## Table of elastic constant C11, volume per atom and Poisson's ratio for crystals that contain carbon

Using SevenNet 0.13.0 at the SevenNet-l3i5 level, we calculated the elastic constant C11, volume per atom and Poisson's ratio of 12 crystals that contain carbon. The results are tabulated below.

```
crystal      structure  C11 (GPa)  volume per atom (Å³)  Poisson's ratio
Si2Sn3C          I-4m2         85                 23.36             0.33
HfTiSiC            R3m        268                 14.35             0.31
Ti4P2C           P-62m        231                 13.69             0.28
Nb8C5             R-3m        304                 13.63             0.30
Ta2NbC3             P3        266                 12.10             0.36
TiSiC2             R3m        282                 11.97             0.33
TaMoC2           P-3m1        383                 11.35             0.30
Si7PbC8           P3m1        362                 11.35             0.27
TiSi4C5            R3m        329                 11.01             0.34
Si7GeC8            R3m        389                 10.72             0.25
Zn2Fe3Co3C2       P4mm        285                 10.63             0.37
HfV2C3           P-3m1        508                 10.12             0.27
```

HfV2C3 tops the table for elastic constant C11 with 508 GPa, while Si2Sn3C comes last with 85 GPa. There is a broad tendency for a larger volume per atom to go with a lower elastic constant C11. Compare TaMoC2 with Zn2Fe3Co3C2: the former has the larger volume per atom, at 11.35 Å³ against 10.63 Å³, but its elastic constant C11 of 383 GPa is higher than the 285 GPa of Zn2Fe3Co3C2. The comparison of Nb8C5 with TiSiC2 also runs counter to the trend. With 13.63 Å³, Nb8C5 has the larger volume per atom (the value for TiSiC2 is 11.97 Å³), but its elastic constant C11 of 304 GPa is higher than the 282 GPa obtained for TiSiC2.